For 14 point defects in crystals that contain selenium we calculated the outward shift of the neighbours and defect formation energy with PBEsol, using CP2K, and the results are collected in the following table.

| crystal | crystal structure | defect | mean outward shift of neighbours (Å) | defect formation energy (eV) |
|---|---|---|---|---|
| Cd2SeS | P3m1 | Se vacancy (site 2 of 2), cell of 31 atoms | −0.27 | 2.7 |
| ZnCd3SeS3 | P3m1 | S vacancy (site 3 of 3), cell of 31 atoms | −0.24 | 3.0 |
| ZnCd5Se5S | Pm | Zn-on-Cd antisite (site 5 of 5), cell of 24 atoms | −0.15 | −0.2 |
| In2SeS | Pmn2_1 | S-on-Se antisite, cell of 32 atoms | −0.08 | −0.2 |
| Ag4TeSe | Pc | Se-on-Te antisite, cell of 24 atoms | −0.07 | 0.0 |
| PbSe | I4/mmm | Se vacancy, +1% biaxial strain in the (001) plane, cell of 31 atoms | −0.06 | 2.2 |
| Ge3TeSeS | P3m1 | S vacancy, cell of 23 atoms | −0.06 | 2.3 |
| Pb4Se3S | Pmmm | S-on-Se antisite (site 1 of 2), cell of 32 atoms | −0.05 | −0.1 |
| ZrHfSe4 | I-4m2 | Hf-on-Zr antisite, cell of 30 atoms | −0.02 | 0.1 |
| GeSn2Te2Se | P3m1 | Ge vacancy, cell of 23 atoms | 0.01 | 0.6 |
| SnPb5Se2S4 | Cmmm | Sn-on-Se antisite (site 1 of 2), cell of 24 atoms | 0.03 | 2.4 |
| SnSe | rock salt | Sn-on-Se antisite, cell of 32 atoms | 0.04 | 0.8 |
| Cd3TeSeS | P3m1 | Te-on-S antisite, cell of 24 atoms | 0.20 | 0.3 |
| FeSe2 | Pnnm | Se-on-Fe antisite, cell of 24 atoms | 0.21 | 4.6 |

Of the crystals in the table, the Se-on-Fe antisite in FeSe2 has the largest outward shift of the neighbours, at 0.21 Å, and the Se vacancy in Cd2SeS has the smallest outward shift of the neighbours, at −0.27 Å. Sorting by outward shift of the neighbours leaves the defect formation energy without a clear pattern. Each defect is neutral, and its energy is computed for atoms exchanged with the pure elements.